Crystals that contain tantalum and their Poisson's ratio, transverse speed of sound, bulk modulus and mean nearest-neighbour distance

For 7 crystals that contain tantalum, the Poisson's ratio, transverse speed of sound, bulk modulus and mean nearest-neighbour distance were calculated with SevenNet-0, using SevenNet. The results are given in the following table.

| crystal | structure | Poisson's ratio | transverse speed of sound (km/s) | bulk modulus (GPa) | mean nearest-neighbour distance (Å) |
|---|---|---|---|---|---|
| TaW2Mo | P4/mmm | 0.42 | 1.742 | 281.46 | 2.78 |
| Ti2TaPd3Si3 | Amm2 | 0.39 | 2.158 | 162.02 | 2.53 |
| HfTiTaCo9 | P4mm | 0.37 | 2.204 | 179.01 | 2.54 |
| LuTaO4 | P2_1/c | 0.22 | 2.387 | 77.55 | 1.99 |
| Sr2TaBiO6 | R-3 | 0.34 | 2.510 | 128.46 | 2.15 |
| LuScTa2O8 | Cm | 0.36 | 2.618 | 151.23 | 1.98 |
| TaNbO4 | Pmmm | 0.36 | 3.001 | 219.17 | 2.02 |

The transverse speed of sound and the mean nearest-neighbour distance tended to move in opposite directions: where the transverse speed of sound was higher, the mean nearest-neighbour distance was usually smaller. This did not hold for HfTiTaCo9 and Ti2TaPd3Si3. The transverse speed of sound of HfTiTaCo9, 2.204 km/s, exceeded that of Ti2TaPd3Si3, 2.158 km/s, but the mean nearest-neighbour distance of HfTiTaCo9 was larger, at 2.54 Å against 2.53 Å. The highest transverse speed of sound in the table was found for TaNbO4 (3.001 km/s), the lowest for TaW2Mo (1.742 km/s). The 4 crystals that contain oxygen had a mean transverse speed of sound of 2.629 km/s, against 2.035 km/s for the others.